For 10 point defects in crystals that contain tellurium, the table gives the distance to the site's neighbours and change in volume per atom. These are calculated values, obtained with PET-MAD-S 1.6 in UPET.

| crystal | crystal structure | defect | mean distance to neighbours (Å) | change in volume (%) |
|---|---|---|---|---|
| PdTeSe | P3m1 | C-doped, cell of 27 atoms | 2.054 | -1.2 |
| Zn3HgTe2S2 | P3m1 | 12.5% Cl | 2.818 | 2.4 |
| Cs2TeI6 | Fm-3m | Hf-doped, cell of 36 atoms | 2.851 | -0.7 |
| ZnTe | P6_422 | I-doped, cell of 24 atoms | 2.941 | 1.4 |
| Sn4TeSe2S5 | Cm | Sb-doped, cell of 24 atoms | 2.968 | 3.1 |
| Cu2HgSnTe4 | I-42m | Bi-doped, cell of 32 atoms | 3.039 | 1.9 |
| Mg4CdTe4Se | R-3m | 6.25% Sb | 3.045 | 1.1 |
| Te | P4/mmm | 3.12% Se | 3.164 | -0.1 |
| Pb3TeSe2 | C2/m | I-doped, cell of 30 atoms | 3.429 | 2.2 |
| Cs2Te3 | Cmc2_1 | 25% Ba | 3.755 | -9.4 |

The distance to the site's neighbours ranges from 2.054 Å for C-doped PdTeSe up to 3.755 Å for Cs2Te3 with 25% Ba. If we sort the crystals by distance to the site's neighbours, their change in volume per atom follows no clear pattern.